Results for crystals that contain oxygen: minimum optical phonon frequency and volume per atom

Below are 11 crystals that contain oxygen. Their minimum optical phonon frequency and volume per atom come from SevenNet-0 calculations run in SevenNet.

```
crystal      structure  min. optical phonon at Γ (cm⁻¹)  volume per atom (Å³)
La2LuScO6           Pm                            60.70                14.750
GaFeSb2O6           R3                            54.02                13.069
VO2             rutile                            15.37                10.379
SnSiO4            P6_3                           -59.67                20.120
SrTi2PbO6         P4mm                           -76.17                12.565
Sc4Se3O3          P2/m                           -96.13                19.377
WMoO6           P2_1/m                          -103.13                14.525
VCrO4           I4_1md                          -122.16                10.361
ZrHf2Pb3O9        Cmmm                          -126.82                14.585
LaLuSc2O6          R32                          -158.29                13.057
SrLiLaHf3O9       P3m1                          -163.47                14.087
```

Knowing the minimum optical phonon frequency of a crystal in this set says little about its volume per atom. Imaginary phonon frequencies are listed here with a minus sign. So a negative number in the table means the structure cannot be stable in this form.